Point defects in crystals that contain gold: defect formation energy and density of states near the Fermi level

The table below lists 6 point defects in crystals that contain gold with their defect formation energy and density of states near the Fermi level. All values were calculated with LDA in VASP 6.6.1.

| crystal | crystal structure | defect | defect formation energy (eV) | DOS within 0.4 eV of the Fermi level (states/eV per atom) |
|---|---|---|---|---|
| Hf2Al3Au | R-3m | Al-on-Hf antisite, cell of 24 atoms | 1.510 | 0.54 |
| Al3CoAu | P3m1 | Al vacancy (11-fold site), cell of 29 atoms | 2.334 | 0.37 |
| Cu3AuSn4 | C2 | Sn-on-Au antisite, cell of 32 atoms | 1.389 | 0.35 |
| InAgAu3 | P3m1 | In-on-Au antisite (next to 3 Ag, 6 Au and 2 In), cell of 30 atoms | -0.075 | 0.32 |
| GaAuTe2 | P3m1 | Te vacancy (next to 1 Au and 3 Ga), cell of 35 atoms | 1.411 | 0.30 |
| Cu3Au3Sn2 | Amm2 | H interstitial, cell of 33 atoms | 0.521 | 0.28 |

The Al vacancy in Al3CoAu comes out on top in defect formation energy, at 2.334 eV, while the In-on-Au antisite in InAgAu3 sits at the bottom with -0.075 eV. Crystals with a higher defect formation energy tend to have a higher density of states near the Fermi level as well, though not in every case. Not every pair follows this. For the Al vacancy in Al3CoAu the defect formation energy is 2.334 eV and the density of states near the Fermi level is 0.37 states/eV per atom. For the Al-on-Hf antisite in Hf2Al3Au they are 1.510 eV and 0.54 states/eV per atom. So the higher defect formation energy here comes with the lower density of states near the Fermi level.

The defect energies are for neutral defects, with atoms exchanged with the pure elements.